PET-OMat-S calculations in UPET 0.3.1 gave the mean nearest-neighbour distance, shear modulus and elastic constant C12 listed here for 9 crystals of space group P-6m2.

```
crystal   mean nearest-neighbour distance (Å)  shear modulus (GPa)  C12 (GPa)
Zr3Hf2In                                 3.14                 43.2         68
Na6SiS                                   2.94                  4.2         25
VIr6Re                                   2.70                195.8        243
ScTaMn4                                  2.52                 45.3        155
Fe11Ni                                   2.41                123.1         77
Co2BiP                                   2.40                 13.1        101
Ta2Nb3N5                                 2.24                218.6        192
TaW2C3                                   2.21                220.6        185
TaWB4                                    1.95                207.2        116
```

On the whole, the shear modulus is higher where the elastic constant C12 is higher. Not all crystals follow this. VIr6Re has a higher elastic constant C12 than TaW2C3 (243 GPa against 185 GPa) but a lower shear modulus (195.8 GPa against 220.6 GPa). The elastic constant C12 ranges from 25 GPa for Na6SiS to 243 GPa for VIr6Re.